The table lists density and mean nearest-neighbour distance for 12 crystals of space group P6_222, calculated with PET-OMat-S in UPET. The calculations do not produce the mean atomic mass. The formula determines it.

| crystal | density (g/cm³) | mean nearest-neighbour distance (Å) | mean atomic mass (u) |
|---|---|---|---|
| Mg2Ni | 3.498 | 2.636 | 35.77 |
| TaAs2 | 10.752 | 2.800 | 110.26 |
| WC2 | 12.940 | 2.167 | 69.29 |
| BeF2 | 2.064 | 1.563 | 15.67 |
| GeSe2 | 3.541 | 2.423 | 76.86 |
| NbGe2 | 7.979 | 2.686 | 79.39 |
| NbAl2 | 4.793 | 2.732 | 48.96 |
| VGe2 | 7.307 | 2.599 | 65.40 |
| GeS2 | 2.507 | 2.262 | 45.58 |
| CdSe | 5.991 | 2.715 | 95.69 |
| ZnSe | 5.636 | 2.520 | 72.18 |
| LaPO4 | 3.918 | 1.707 | 38.98 |

A higher density mostly goes with a higher mean atomic mass. Not every pair follows the rule. The density of WC2 is higher than that of CdSe, 12.940 g/cm³ against 5.991 g/cm³, yet its mean atomic mass, 69.29 u, is lower than that of CdSe, 95.69 u. CdSe has the heavier atoms but is still less dense than WC2. Its atoms take up more room, 26.525 Å³ against 8.892 Å³. Density is mean atomic mass over volume per atom, so the larger volume accounts for the difference. The highest density belongs to WC2 (12.940 g/cm³), the lowest to BeF2 (2.064 g/cm³). The crystals Mg2Ni and GeSe2 have nearly the same density, 3.498 g/cm³ and 3.541 g/cm³, but clearly different mean atomic masses, 35.77 u and 76.86 u.